Here we turn to 12 crystals of space group C2 that contain cadmium, whose band gap and mean nearest-neighbour distance were calculated with PBE. All calculations were made in VASP 6.6.1, and the table below sets out the results.

| crystal | band gap (eV) | mean nearest-neighbour distance (Å) |
|---|---|---|
| TiCdSi2O7 | 2.86 | 1.718 |
| CdSi2GeO7 | 2.85 | 1.716 |
| Li4Cd2SiGeO8 | 2.64 | 1.841 |
| CdSi2SnO7 | 2.61 | 1.733 |
| Mg2Cd2P2BrCl | 1.71 | 2.480 |
| CdGe2SnO7 | 1.69 | 1.838 |
| ZnCdHg4Te6 | 0.71 | 2.728 |
| In2CdTe2Se2 | 0.71 | 2.715 |
| CdHg5Te6 | 0.58 | 2.749 |
| HgCdSe2 | 0.38 | 2.599 |
| Mg10TlCd | 0.00 | 3.140 |
| CdSnTeSe | 0.00 | 2.886 |

It is useful to split the table. The 4 crystals that contain silicon average 2.74 eV in band gap, while the others average 0.72 eV. Crystals with a larger mean nearest-neighbour distance tend to have a smaller band gap, though the rule is not without exceptions. The tendency does not hold for ZnCdHg4Te6 and HgCdSe2. Here the crystal with the larger mean nearest-neighbour distance, ZnCdHg4Te6 (2.728 Å against 2.599 Å), has the larger band gap: 0.71 eV against 0.38 eV. Calculations of this kind do not show whether all of these crystals can be made, and some of them exist only on paper.